**Screening of zirconium-doped crystals by change in volume per atom, distance to the site's neighbours and maximum gap near the Fermi level**

The table below lists the change in volume per atom, distance to the site's neighbours and maximum gap near the Fermi level of 7 zirconium-doped crystals, all calculated with PBE in GPAW.

```
crystal     crystal structure                                                                defect  change in volume (%)  mean distance to neighbours (Å)  max. gap near the Fermi level (eV)
Ti2Pt2SiGe                R3m  Zr-doped, −0.8% biaxial strain in the (0001) plane, cell of 24 atoms                  0.86                           2.8540                                 0.8
NbFeSb           half-Heusler                                            Zr-doped, cell of 24 atoms                  1.06                           2.6433                                 0.4
La2O3                   P-3m1                                            Zr-doped, cell of 30 atoms                 -2.57                           2.2807                                 3.7
Ti2Si3C5                 P3m1                                            Zr-doped, cell of 30 atoms                  1.71                           2.1335                                 1.0
BaSrTi2O6                P4mm                                            Zr-doped, cell of 30 atoms                  2.14                           2.0866                                 1.9
NaNbO3                    R3c                                            Zr-doped, cell of 30 atoms                  1.80                           2.0247                                 2.8
InHF2                  P4/mmm                                            Zr-doped, cell of 32 atoms                  3.74                           1.9841                                 1.6
```

The largest change in volume per atom belongs to Zr-doped InHF2 and the smallest change in volume per atom to Zr-doped La2O3, with 3.74 % and -2.57 % respectively. Sorting the table by change in volume per atom shows that the distance to the site's neighbours mostly goes the other way, so a larger change in volume per atom tends to go with a smaller distance to the site's neighbours. An exception to this trend shows up with Zr-doped Ti2Pt2SiGe and Zr-doped La2O3. Although Zr-doped Ti2Pt2SiGe has the larger change in volume per atom of the two (0.86 % against -2.57 %), its distance to the site's neighbours is larger, at 2.8540 Å against 2.2807 Å.